Computed density of states near the Fermi level and work function in films with (010) faces

I ran WC calculations in GPAW 26.7.0 for 19 films with (010) faces. The table gives the resulting density of states near the Fermi level and work function for each of them. For the structures themselves I relied on a prior relaxation with PBEsol.

```
crystal	crystal structure	film	DOS within 0.2 eV of the Fermi level (states/eV per atom)	work function (eV)
TiW(010)	Cmmm	11.3 Å	1.38	4.71
Hf3W3Se2O10(010)	–	10 Å, Se at the surface	0.63	4.02
FeCoB(010)	Ima2	7.5 Å	0.85	3.49
Fe2Co3W(010)	–	12 Å, W at the surface	1.21	4.95
TiAl2(010)	Cmmm	6.0 Å	0.43	4.31
Ta2Se2O3(010)	–	13 Å, Se at the surface	0.38	4.31
TiPtSi2(010)	P2_1/m	3.7 Å	0.61	4.55
Ta2S2O3(010)	–	13 Å, S at the surface	0.28	4.33
Pt2SiGe(010)	Pmc2_1	12.1 Å	0.45	4.70
IrCS4(010)	P2_1/c	8.5 Å	0.32	4.82
FeCo(010)	–	12 Å, Fe at the surface	0.96	5.03
Y2Mn2AlSb(010)	Amm2	7.9 Å	0.85	3.43
FeB4(010)	Pnnm	5.3 Å	0.49	5.94
PtRhO4(010)	Cmmm	12.8 Å	0.61	6.76
Hf3W3S2O10(010)	–	10 Å, S at the surface	0.59	4.25
ZrWSi(010)	Ima2	12.5 Å	0.79	3.47
In3AuSn(010)	Cm	5.2 Å	0.43	4.20
HfWO4(010)	–	10 Å, O at the surface	0.66	3.61
Si7C(010)	Cm	9.1 Å	0.29	4.87
```

Sorting the table by work function does not bring the density of states near the Fermi level values into any recognizable order. I split the table into the 3 crystals that contain platinum and the remaining ones. Their mean work functions are 5.34 eV and 4.36 eV. The work function ranges from 3.43 eV for Y2Mn2AlSb(010) up to 6.76 eV for PtRhO4(010).